### Niobium-doped crystals: calculated distance to the site's neighbours, change in volume per atom and density of states near the Fermi level

Below are 7 niobium-doped crystals. For each one, VASP 6.6.1 calculations at the PBEsol level give the distance to the site's neighbours, change in volume per atom and density of states near the Fermi level shown.

| crystal | crystal structure | defect | mean distance to neighbours (Å) | change in volume (%) | DOS within 0.4 eV of the Fermi level (states/eV per atom) |
|---|---|---|---|---|---|
| TaCo3 | Cu3Au type | Nb-doped, cell of 32 atoms | 2.53 | 0.0 | 1.08 |
| HfWO4 | P4/mmm | Nb-doped, cell of 24 atoms | 2.16 | -0.5 | 0.77 |
| Ta3WMo3 | R3m | Nb-doped, −2.25% biaxial strain in the (0001) plane, cell of 28 atoms | 2.93 | 0.0 | 0.49 |
| TiAl2 | I4_1/amd | Nb-doped, cell of 24 atoms | 2.83 | 0.2 | 0.46 |
| TiAl3 | I4/mmm | Nb-doped, cell of 36 atoms | 2.82 | 0.1 | 0.41 |
| Zr2TiN3 | P-3m1 | Nb-doped, cell of 24 atoms | 2.20 | 0.8 | 0.34 |
| Ta3WC2 | P3m1 | Nb-doped, cell of 24 atoms | 2.17 | 0.1 | 0.32 |

- Sort the table by density of states near the Fermi level, and the change in volume per atom mostly decreases along it.
- Nb-doped TiAl2 does not fit this tendency: its density of states near the Fermi level is higher than that of Nb-doped Ta3WC2 (0.46 states/eV per atom against 0.32 states/eV per atom), yet its change in volume per atom is larger, 0.2 % against 0.1 %.
- The density of states near the Fermi level ranges from 0.32 states/eV per atom for Nb-doped Ta3WC2 up to 1.08 states/eV per atom for Nb-doped TaCo3.
- Split the table into the 3 crystals that contain titanium and the rest. The mean density of states near the Fermi level is 0.40 states/eV per atom in the first group and 0.67 states/eV per atom in the second.